The table below lists the mean nearest-neighbour distance, elastic constant C12, longitudinal speed of sound and transverse speed of sound of 6 crystals of two elements, all calculated with LDA in SIESTA.

| crystal | structure | mean nearest-neighbour distance (Å) | C12 (GPa) | longitudinal speed of sound (km/s) | transverse speed of sound (km/s) |
|---|---|---|---|---|---|
| BP | zinc blende | 1.957 | 82.94 | 11.292 | 7.3 |
| Si5Sn | P3m1 | 2.376 | 56.31 | 6.598 | 3.7 |
| Al2Ir | antifluorite | 2.515 | 123.85 | 5.023 | 2.3 |
| YRh | CsCl type | 2.907 | 109.83 | 4.699 | 2.2 |
| Ag3Au2 | R-3m | 2.836 | 137.27 | 3.747 | 1.5 |
| LiPb | CsCl type | 3.008 | 30.01 | 2.633 | 1.4 |

On the whole, the mean nearest-neighbour distance goes down as the longitudinal speed of sound goes up: where the longitudinal speed of sound is higher, the mean nearest-neighbour distance is mostly smaller. An example that does not fit is YRh, whose longitudinal speed of sound of 4.699 km/s is higher than the 3.747 km/s of Ag3Au2, while its mean nearest-neighbour distance, at 2.907 Å, is larger than the 2.836 Å of Ag3Au2. Of the crystals in the table, LiPb has the largest mean nearest-neighbour distance (3.008 Å) and BP the smallest mean nearest-neighbour distance (1.957 Å).